Computed minimum direct gap, electron affinity and ionisation energy of films that contain silicon

For 8 films that contain silicon, the minimum direct gap, electron affinity and ionisation energy given below were computed with VASP at the r2SCAN level. Prior to these calculations, all structures had been relaxed using PBE.

<table>
<tr><th>crystal</th><th>crystal structure</th><th>film</th><th>minimum direct gap (eV)</th><th>electron affinity (eV)</th><th>ionisation energy (eV)</th></tr>
<tr><td>SiCO4(110)</td><td>C222_1</td><td>9.0 Å</td><td>5.362</td><td>4.18</td><td>9.5</td></tr>
<tr><td>SiO2(100)</td><td>rutile</td><td>6.3 Å</td><td>5.332</td><td>3.88</td><td>9.2</td></tr>
<tr><td>Si2Ge3Sn(11-20)</td><td>P3m1</td><td>8.2 Å, H-capped</td><td>1.431</td><td>3.34</td><td>4.7</td></tr>
<tr><td>HfSiO4(110)</td><td>I4_1/amd</td><td>9.4 Å</td><td>4.923</td><td>3.34</td><td>8.3</td></tr>
<tr><td>SiGe(110)</td><td>zinc blende</td><td>6.0 Å, H-capped</td><td>1.795</td><td>3.11</td><td>4.9</td></tr>
<tr><td>Si3Sn(11-20)</td><td>P3m1</td><td>6.1 Å, H-capped</td><td>2.647</td><td>3.01</td><td>5.3</td></tr>
<tr><td>Si2GeSn(11-20)</td><td>P3m1</td><td>6.2 Å, H-capped</td><td>2.593</td><td>3.01</td><td>5.3</td></tr>
<tr><td>SiC(10-10)</td><td>P6_3mc</td><td>10.7 Å, H-capped</td><td>2.957</td><td>2.23</td><td>5.2</td></tr>
</table>

In general, the minimum direct gap is larger where the ionisation energy is higher, although the relation is not strict. This tendency is not without exceptions. Although Si2GeSn(11-20) has the higher ionisation energy (5.3 eV against 5.2 eV for SiC(10-10)), its minimum direct gap of 2.593 eV is smaller than that of SiC(10-10), 2.957 eV. Crystals that contain oxygen, 3 in number, show a mean ionisation energy of 9.0 eV, whereas the others show a mean of 5.1 eV.